The table below lists 8 crystals that contain lutetium with their degree of spin polarisation near the Fermi level, volume per atom and density. All of these values come from PBE calculations run in VASP 6.6.1.

```
crystal            degree of spin polarisation (%)  volume per atom (Å³)  density (g/cm³)
LaLuCrGa6 (F-43m)                            32.89                19.482             7.43
TmLuIn2 (Heusler)                            75.15                26.269             9.06
ErLu (WC type)                               67.31                31.069             9.15
LuMnIn2Ni4 (R-3m)                            22.09                15.276             9.43
SmLuIn2 (Heusler)                            75.06                27.459             8.39
CeLuSn6 (P4/mmm)                             38.06                26.115             8.17
PrLuSn6 (P4/mmm)                             44.37                26.313             8.11
LuNi5 (P6/mmm)                               33.20                13.374             9.69
```

The degree of spin polarisation near the Fermi level spans from 22.09 % for LuMnIn2Ni4 up to 75.15 % for TmLuIn2. If you sort by volume per atom, the degree of spin polarisation near the Fermi level tends to climb along with it. It is a tendency, not a strict rule. ErLu and TmLuIn2 go against the trend. ErLu has the larger volume per atom of the two (31.069 Å³ versus 26.269 Å³), but its degree of spin polarisation near the Fermi level of 67.31 % is lower than the 75.15 % we get for TmLuIn2. TmLuIn2 (26.269 Å³) and PrLuSn6 (26.313 Å³) are close in volume per atom. In degree of spin polarisation near the Fermi level they are clearly apart, at 75.15 % and 44.37 %.